Computed mean nearest-neighbour distance and Fermi velocity for crystals of two elements

We calculated the mean nearest-neighbour distance and Fermi velocity of 10 crystals of two elements. The method was optPBE-vdW, and the runs were done in VASP. One column is different. The mean atomic mass comes from the formula, not from the calculations.

| crystal | mean nearest-neighbour distance (Å) | mean Fermi velocity (×10⁵ m/s) | mean atomic mass (u) |
|---|---|---|---|
| CdO (CsCl type) | 2.5514 | 1.4 | 64 |
| ZnO (CsCl type) | 2.3377 | 1.4 | 41 |
| Ni3Pt (Cu3Au type) | 2.5944 | 2.5 | 93 |
| CO (zinc blende) | 1.9012 | 3.7 | 14 |
| NiCu2 (I4/mmm) | 2.5258 | 4.3 | 62 |
| SiSn (R-3m) | 2.5869 | 4.4 | 73 |
| Zn3Pt (P-6m2) | 2.6904 | 7.6 | 98 |
| Cu2Pt (I4/mmm) | 2.5663 | 7.8 | 107 |
| Cu2Pd (I4/mmm) | 2.5446 | 8.7 | 78 |
| Au3Pt (P-6m2) | 2.8873 | 8.8 | 196 |

Put the mean atomic mass next to the Fermi velocity. Where the mean atomic mass is higher, the Fermi velocity is mostly higher as well. Compare CdO with CO. The mean atomic mass is 64 u for CdO and 14 u for CO. The Fermi velocity is 1.4 ×10⁵ m/s for CdO and 3.7 ×10⁵ m/s for CO. So here the trend breaks, since the Fermi velocity of CdO is lower. Group the crystals. The 3 that contain oxygen have a mean Fermi velocity of 2.2 ×10⁵ m/s. The remaining ones have a mean of 6.3 ×10⁵ m/s.